We calculated the formation energy, density and lattice parameter a of 15 crystals of space group P-62m that contain germanium with PBE, using GPAW, and collect the results here. Only the mean atomic mass is not a calculated result. It is obtained from the chemical formula.

| crystal | mean atomic mass (u) | formation energy (eV/atom) | density (g/cm³) | a (Å) |
|---|---|---|---|---|
| PtWGe | 150.5 | 0.1125 | 15.906 | 6.36 |
| PdWGe | 121.0 | 0.1182 | 13.026 | 6.33 |
| TaPdGe | 120.0 | -0.3292 | 12.374 | 6.58 |
| CoWGe | 105.1 | 0.0621 | 12.813 | 6.05 |
| Co3W3Si2Ge | 95.2 | -0.1891 | 12.118 | 6.06 |
| Pd2Ge | 95.2 | -0.5291 | 10.265 | 6.79 |
| Hf3Co3Si2Ge | 93.5 | -0.7281 | 10.473 | 6.31 |
| PdMoGe | 91.7 | -0.1153 | 9.864 | 6.39 |
| Ge5Sn | 80.3 | 0.0350 | 5.176 | 7.22 |
| TiPdGe | 75.6 | -0.6813 | 7.923 | 6.65 |
| Y10Si3Ge3 | 74.5 | -0.7903 | 4.966 | 8.48 |
| SrLi2HfGe2 | 70.9 | -0.4591 | 5.737 | 6.93 |
| SiGe5 | 65.2 | 0.0252 | 4.655 | 6.97 |
| Ge5C | 62.5 | 0.2894 | 5.393 | 6.59 |
| Ti3Co3SiGe2 | 54.9 | -0.6676 | 6.749 | 6.16 |

Crystals with a higher density mostly have a smaller lattice parameter a, though the trend is not strict. One exception is TaPdGe, with a density of 12.374 g/cm³ and a lattice parameter a of 6.58 Å, compared with Ti3Co3SiGe2, with a density of 6.749 g/cm³ and a lattice parameter a of 6.16 Å. Its density is higher, but its lattice parameter a is larger. The lattice parameter a is largest for Y10Si3Ge3, with 8.48 Å, and smallest for CoWGe, with 6.05 Å.

Volumes from PBE tend to come out a little larger than measured ones, which makes the densities a little too low.